# Crystals that contain lead: calculated band gaps

Using PBE within PySCF, we calculated the band gaps of 7 crystals that contain lead. The results are collected in the table. Prior to these calculations, all structures had been relaxed using PBEsol. The mean atomic mass is not a computed quantity but follows directly from the chemical formula.

```
crystal            mean atomic mass (u)  band gap (eV)
NdAuPb (P6_3mc)                  182.80           0.00
Pb3Te2S (I4/mmm)                 151.48           0.22
SnPb2TeSe2 (I4mm)                136.44           0.17
VHgPb3P4 (P-43m)                 110.78           0.00
Ag2GePbS4 (Fmm2)                  77.98           0.81
PbAsO3 (Fm-3m)                    66.02           0.50
ZrTiPb2O6 (R3m)                   64.95           2.61
```

With mean atomic mass values of 66.02 u and 64.95 u, PbAsO3 and ZrTiPb2O6 are nearly matched, yet their band gap is 0.50 eV and 2.61 eV, respectively. Crystals with a higher mean atomic mass tend to have a smaller band gap. This tendency is not without exceptions. Although Pb3Te2S has the higher mean atomic mass (151.48 u against 110.78 u for VHgPb3P4), its band gap of 0.22 eV is larger than that of VHgPb3P4, 0.00 eV.

Band gaps calculated with PBE are usually smaller than the measured values.